Calculated values of density of states near the Fermi level and work function are given for 10 films with (10-10) faces. All calculations were carried out in GPAW at the PBE level. Relaxed structures from PBEsol served as input for the calculations reported here.

```
crystal          crystal structure                     film  DOS within 0.2 eV of the Fermi level (states/eV per atom)  work function (eV)
Ag(10-10)                      hcp                   12.3 Å                                                       0.29                 4.4
CdAuSn2(10-10)               P-3m1                   15.6 Å                                                       0.38                 4.1
PdTe2(10-10)             CdI2 type                   14.0 Å                                                       0.38                 4.7
CrTe(10-10)                      –  10 Å, Te at the surface                                                       0.57                 4.5
CoTe(10-10)              NiAs type                   10.0 Å                                                       0.90                 4.4
Ti3Be2Ga(10-10)              P-3m1                    7.3 Å                                                       1.22                 3.8
Hf(10-10)                        –  11 Å, Hf at the surface                                                       1.26                 3.9
Ti4GaTl(10-10)                   –   8 Å, Tl at the surface                                                       1.32                 4.1
Zr(10-10)                        –  11 Å, Zr at the surface                                                       1.40                 3.8
Y(10-10)                       hcp                    9.3 Å                                                       1.95                 3.3
```

Crystals with a higher density of states near the Fermi level tend to have a smaller work function. An exception to this tendency is CoTe(10-10): its density of states near the Fermi level is higher than that of CdAuSn2(10-10) (0.90 states/eV per atom against 0.38 states/eV per atom), yet its work function is larger (4.4 eV against 4.1 eV). Among the listed crystals, the work function of PdTe2(10-10) is largest and that of Y(10-10) is smallest, with 4.7 eV and 3.3 eV respectively. When the table is divided into the 3 crystals that contain tellurium and the rest, mean values of the work function of 4.5 eV and 3.9 eV are found.